# Crystals of two elements compared by volumes per atom

This table holds volumes per atom for 18 crystals of two elements. The values come from Stillinger-Weber calculations in LAMMPS. Mean atomic mass comes from the formula, not from the calculations.

```
crystal    structure  volume per atom (Å³)  mean atomic mass (u)
CdSe          P6_222                 26.66                  95.7
ZnSe        P4_2/mnm                 25.18                  72.2
CdSe        P4_2/mnm                 30.13                  95.7
CdS              R3m                 24.83                  72.2
ZnTe             R3m                 28.39                  96.5
HgS              R3m                 25.13                 116.3
ZnS              R3m                 19.75                  48.7
ZnSe            P3m1                 22.77                  72.2
GaN      zinc blende                 11.48                  41.9
CdS           P6_3mc                 24.83                  72.2
ZnTe          P6_3mc                 28.39                  96.5
GaN         P4_2/mnm                 12.55                  41.9
CdS             P3m1                 24.83                  72.2
ZnTe            P3m1                 28.39                  96.5
CdTe             R3m                 33.98                 120.0
ZnSe          P6_222                 21.63                  72.2
ZnSe     zinc blende                 22.77                  72.2
CdS         wurtzite                 24.83                  72.2
```

The volume per atom ranges from 11.48 Å³ for GaN (zinc blende) to 33.98 Å³ for CdTe. Where the mean atomic mass is higher, the volume per atom is mostly larger as well. HgS runs against this: its mean atomic mass is higher than that of CdSe (P4_2/mnm) (116.3 u against 95.7 u), but its volume per atom is smaller (25.13 Å³ against 30.13 Å³).